### Table of band gaps: crystals of space group R-3c

Logged here are 11 crystals of space group R-3c with their band gaps, computed at the LDA level using SIESTA 5.4.2. Before these calculations, all structures were relaxed with PBE. The column of mean atomic mass comes from the chemical formula, not from the calculations.

```
crystal	mean atomic mass (u)	band gap (eV)
Al2O3	20.4	5.8
Y2O3	45.2	4.4
Sc2O3	27.6	4.0
LiTaO3	47.2	3.0
Ga2O3	37.5	2.2
Cs6Cl4O	86.8	1.8
In2O3	55.5	0.8
LiBiO3	52.8	0.4
Ti2O3	28.7	0.0
Fe2O3	31.9	0.0
V2O3	30.0	0.0
```

Al2O3 5.8 eV, Ga2O3 2.2 eV, In2O3 0.8 eV: here one element moves down its group whilst the others stay fixed, and each step brings a fall in band gap. As far as this table goes, knowing the mean atomic mass of a crystal tells one little about its band gap.